CP2K calculations with PBEsol gave the minimum direct gap and effective electron mass of the 6 crystals of space group Pmm2 that contain oxygen set out in the table. These runs used structures relaxed previously with r2SCAN+rVV10. The column of mean atomic mass comes from the chemical formula, not from the calculations.

```
crystal    minimum direct gap (eV)  mean atomic mass (u)  electron mass (mₑ)
TaPb2BiO6                      1.4                 90.03                 0.5
NbPb2BiO6                      1.4                 81.23                 0.5
Ba2TaBiO6                      2.2                 76.06                 1.2
TaSn2BiO6                      1.5                 72.33                 0.6
Ca2TaBiO6                      1.9                 56.61                 2.0
WMo3O8                         1.4                 49.97                 0.6
```

Taken across the table, the crystals with the larger minimum direct gap mostly show the larger effective electron mass too. Compare Ba2TaBiO6 and Ca2TaBiO6. Although Ba2TaBiO6 has the larger minimum direct gap (2.2 eV, with 1.9 eV for Ca2TaBiO6), its effective electron mass is smaller, at 1.2 mₑ against 2.0 mₑ.